Density and mean nearest-neighbour distance for crystals that contain tantalum

The data set covers 17 crystals that contain tantalum. Their density and mean nearest-neighbour distance are computed values, from PBE calculations run in CP2K.

```
crystal         structure  density (g/cm³)  mean nearest-neighbour distance (Å)
TaTlO4             Cmc2_1             8.73                                 2.04
Ta5VC2N4               Cm            12.60                                 2.05
ScTaSn2O6          P4/mmm             6.88                                 2.14
TaMoN              P4/nmm            13.00                                 2.19
TaNbSiC            P4/mmm             9.22                                 2.40
Ta3SbSe10            P4mm             3.90                                 2.46
TaVSi4               Amm2             6.71                                 2.50
LuTaS4              P-4m2             6.49                                 2.53
TaNbAs2P2              Cm             7.77                                 2.54
TaMo3As4           Cmc2_1             9.35                                 2.57
ZrTaSi4              F222             6.83                                 2.60
TaPbS2           P6_3/mmc             8.44                                 2.61
TaSi2            fluorite             7.09                                 2.62
ZrTaSiGe             Pmm2             8.73                                 2.67
TaCu            CsCl type            13.36                                 2.70
TaSiGe               I4mm             9.93                                 2.74
Ta3NbGe4Bi2Sb2       I4mm            10.78                                 2.81
```

Across the set, mean nearest-neighbour distance ranges from 2.04 Å for TaTlO4 to 2.81 Å for Ta3NbGe4Bi2Sb2. Sorting by mean nearest-neighbour distance does not bring the values of density into any recognisable order. Calculations of this kind cannot tell whether every crystal listed here can be made. Some are known only as theoretical structures.